Defect formation energy, outward shift of the neighbours and maximum shift of a host atom of selected point defects in crystals that contain silicon

Calculated values of defect formation energy, outward shift of the neighbours and maximum shift of a host atom are tabulated for 16 point defects in crystals that contain silicon. The method is PET-MAD-S 1.6 and the program UPET.

| crystal | crystal structure | defect | defect formation energy (eV) | mean outward shift of neighbours (Å) | max. shift of a host atom (Å) |
|---|---|---|---|---|---|
| HfTiSi4 | Amm2 | Si-on-Ti antisite, cell of 30 atoms | 4.55 | 0.005 | 0.08 |
| Sc4Ir7Si6 | Im-3m | Sc vacancy, cell of 33 atoms | 4.36 | −0.067 | 0.13 |
| YNbSi4 | Amm2 | Si-on-Nb antisite, cell of 30 atoms | 3.76 | −0.004 | 0.28 |
| Si5Ge2 | R3m | Ge vacancy (site 1 of 4), cell of 41 atoms | 3.12 | −0.624 | 2.11 |
| Si5Ge7 | P3m1 | Si vacancy (site 4 of 5), cell of 47 atoms | 2.71 | −0.250 | 0.32 |
| SiGe2 | C2/m | Si vacancy (next to 4 Ge), cell of 23 atoms | 2.67 | −0.261 | 0.37 |
| Co3Ni2Si10 | R-3m | Si vacancy (site 1 of 5), cell of 44 atoms | 2.29 | −0.115 | 0.12 |
| SiGe2Sn | R3m | Sn vacancy, cell of 27 atoms | 2.24 | −0.500 | 0.62 |
| Si4C | R3m | Si vacancy (site 8 of 8), cell of 29 atoms | 1.64 | −0.403 | 0.53 |
| HfTiIr2Si4 | Pm | Hf vacancy, cell of 31 atoms | 1.39 | −0.158 | 0.78 |
| Pd6Si2Ge | P-62m | Pd vacancy (4-fold site), cell of 26 atoms | 1.32 | −0.111 | 0.25 |
| Si3Ge4Sn | P3m1 | Ge vacancy (next to 1 Ge and 3 Sn), cell of 31 atoms | 1.02 | −0.381 | 0.42 |
| BaSrSi4 | P2/m | Si vacancy (site 1 of 2), cell of 23 atoms | 0.60 | −0.119 | 0.28 |
| Si2GeC | P6_3mc | Ge-on-C antisite, cell of 32 atoms | 0.22 | 0.272 | 0.41 |
| Si6GeSn | P-42m | Si-on-Ge antisite, cell of 32 atoms | 0.03 | −0.044 | 0.04 |
| Si13Ge | Cm | Ge-on-Si antisite (site 3 of 13), cell of 42 atoms | 0.00 | 0.039 | 0.04 |

The maximum shift of a host atom tends to fall as the outward shift of the neighbours rises. Compare the Ge-on-C antisite in Si2GeC with the Si vacancy in Co3Ni2Si10: the outward shift of the neighbours is 0.272 Å and −0.115 Å respectively, so the Ge-on-C antisite in Si2GeC has the larger outward shift of the neighbours, yet its maximum shift of a host atom is larger (0.41 Å against 0.12 Å).

The defects are neutral, and their energies are for atoms exchanged with the pure elements.